### Calculated band gap and mean nearest-neighbour distance of crystals that contain yttrium

Listed below are the band gap and mean nearest-neighbour distance of 9 crystals that contain yttrium, as calculated with BLYP in SIESTA 5.4.2. The mean atomic mass is not a result of the calculations. It follows directly from the chemical formula.

```
crystal           band gap (eV)  mean atomic mass (u)  mean nearest-neighbour distance (Å)
YMg (CsCl type)             0.0                  56.6                               3.3110
YAu (CsCl type)             0.0                 142.9                               3.1355
YIr (CsCl type)             0.0                 140.6                               3.0103
YSc2As3 (P4/mmm)            0.0                  67.3                               2.8038
Ba2YNbO6 (Fm-3m)            2.8                  55.2                               2.2604
YF3 (ReO3 type)             7.3                  36.5                               2.2015
YAlGa2N4 (Cmm2)             1.5                  38.9                               2.0032
YAl2GaN4 (Pm)               2.1                  33.6                               1.9679
Y2C3N6 (C2/m)               2.4                  27.1                               1.4559
```

At the top end of the mean nearest-neighbour distance range stands YMg with 3.3110 Å. The bottom end is Y2C3N6 with 1.4559 Å. On the whole, mean nearest-neighbour distance follows mean atomic mass: where the mean atomic mass is higher, the mean nearest-neighbour distance tends to be larger. Not every pair follows this. YIr has a higher mean atomic mass than YMg, 140.6 u against 56.6 u, yet its mean nearest-neighbour distance is smaller: 3.0103 Å against 3.3110 Å. These results say nothing about whether each crystal can be made. A number of them exist only on paper.